The following table contains calculated values of the volume per atom and density for 16 crystals of two elements. The calculations were carried out in UPET with PET-OMat-S. The mean atomic mass is determined by the formula alone and does not come from the calculations.

| crystal | structure | volume per atom (Å³) | mean atomic mass (u) | density (g/cm³) |
|---|---|---|---|---|
| FeW3 | Fm-3m | 14.805 | 151.8 | 17.03 |
| VW3 | Cmmm | 15.517 | 150.6 | 16.12 |
| In3Au7 | C2 | 19.428 | 172.3 | 14.73 |
| Ta3Ga | Pm-3n | 17.560 | 153.1 | 14.48 |
| WB2 | R-3m | 9.230 | 68.5 | 12.32 |
| Ru3Mo | Imm2 | 14.234 | 99.8 | 11.64 |
| AgPb | CsCl type | 24.504 | 157.5 | 10.68 |
| Co11Rh | Pmm2 | 11.127 | 62.6 | 9.34 |
| VSb2 | I4/mcm | 20.389 | 98.2 | 7.99 |
| MoN | wurtzite | 11.806 | 55.0 | 7.73 |
| Nb5N6 | P6_3/mcm | 11.393 | 49.9 | 7.27 |
| YAs | rock salt | 24.773 | 81.9 | 5.49 |
| TiO2 | fluorite | 9.430 | 26.6 | 4.69 |
| ZrS | zinc blende | 23.791 | 61.6 | 4.30 |
| Si11Sn | C222 | 16.485 | 35.6 | 3.59 |
| Si7C3 | I-4m2 | 14.798 | 23.3 | 2.61 |

A higher mean atomic mass tends to go with a higher density in this table. This does not hold for AgPb and VW3. The mean atomic mass of AgPb is higher (157.5 u against 150.6 u), but its density is lower (10.68 g/cm³ against 16.12 g/cm³). Because density is the mean atomic mass divided by the volume per atom, the smaller density of AgPb relative to VW3 is explained by the room its atoms take up. Its volume per atom is 24.504 Å³, compared with 15.517 Å³ for VW3, which more than offsets its heavier atoms.